Below are ionisation energy, band gap and electron affinity of 15 films that contain aluminium. None of the values is measured. They were computed in VASP with HSE06. These calculations start from structures relaxed with PBE.

| crystal | crystal structure | film | ionisation energy (eV) | band gap (eV) | electron affinity (eV) |
|---|---|---|---|---|---|
| Al5As2P3(11-20) | R3m | 4.0 Å | 6.4 | 2.9 | 3.482 |
| AlIn2P3(11-20) | P3m1 | 4.1 Å | 6.1 | 2.7 | 3.356 |
| AlInCdO4(11-20) | R3m | 8.4 Å | 6.8 | 2.5 | 4.323 |
| AlGa2N3(11-20) | P3m1 | 4.8 Å | 6.2 | 2.4 | 3.765 |
| AlGaSbAs(11-20) | P3m1 | 4.2 Å | 5.8 | 2.3 | 3.543 |
| AlGaSbP(11-20) | P3m1 | 4.1 Å | 5.9 | 2.3 | 3.595 |
| AlSb(110) | zinc blende | 4.4 Å | 5.6 | 2.1 | 3.517 |
| Al3Ga2As5(11-20) | R3m | 8.1 Å | 5.6 | 1.8 | 3.874 |
| AlAs(110) | zinc blende | 22.3 Å | 5.8 | 1.7 | 4.095 |
| InAlSb2(11-20) | P3m1 | 9.1 Å | 5.3 | 1.6 | 3.683 |
| Al4SbAsP2(11-20) | R3m | 8.1 Å | 5.6 | 1.6 | 4.022 |
| AlB2AsP2(11-20) | P3m1 | 7.0 Å | 5.9 | 1.5 | 4.378 |
| Al2PN(11-20) | P3m1 | 15.7 Å | 5.4 | 1.3 | 4.073 |
| Al2SbAs(11-20) | R3m | 10.6 Å | 5.4 | 1.1 | 4.261 |
| GaAlSb2(11-20) | R3m | 6.6 Å | 5.1 | 0.6 | 4.550 |

The band gap and the ionisation energy tend to rise together. Crystals with a larger band gap mostly have a higher ionisation energy. Not every pair fits. For AlSb(110), the band gap is 2.1 eV, larger than the 1.5 eV of AlB2AsP2(11-20). Its ionisation energy of 5.6 eV is lower than the 5.9 eV of AlB2AsP2(11-20). At the top of the band gap range is Al5As2P3(11-20), with 2.9 eV. At the bottom is GaAlSb2(11-20), with 0.6 eV.